**Computed mean nearest-neighbour distance and surface energy of films that contain molybdenum**

The calculations covered 10 films that contain molybdenum. They were done in UPET 0.3.1 with PET-OMat-S. The table records the mean nearest-neighbour distance and surface energy for each.

\begin{tabular}{lrrrr}
\hline
crystal & crystal structure & film & mean nearest-neighbour distance (Å) & surface energy (J/m²) \\
\hline
TiMoN2(10-10) & P-3m1 & 9.7 Å & 2.10 & 1.5 \\
WMoSi2Ge2(110) & C2/m & 9.1 Å & 2.59 & 1.7 \\
CrMoO4(100) & Cmmm & 13.0 Å & 1.93 & 1.8 \\
Ti2Mo2CN(100) & Imm2 & 8.4 Å & 2.03 & 1.9 \\
HfTiMo2Si4(100) & C2/m & 12.5 Å & 2.49 & 2.0 \\
WMoN(110) & P2/m & 9.9 Å & 2.09 & 2.2 \\
TaMo3N4(010) & C2/m & 4.3 Å & 2.09 & 2.3 \\
Fe2MoB4(001) & Immm & 18.8 Å & 1.94 & 2.4 \\
TiRe2Mo(110) & Heusler & 6.6 Å & 2.64 & 3.0 \\
W5Mo2(001) & C2/m & 5.3 Å & 2.56 & 3.2 \\
\hline
\end{tabular}

No clear pattern connected mean nearest-neighbour distance with surface energy among these crystals. W5Mo2(001) had the highest surface energy in the table, 3.2 J/m². TiMoN2(10-10) had the lowest, 1.5 J/m². By mean nearest-neighbour distance, TiMoN2(10-10) and TaMo3N4(010) were almost twins, with 2.10 Å and 2.09 Å. By surface energy they were not, with 1.5 J/m² and 2.3 J/m².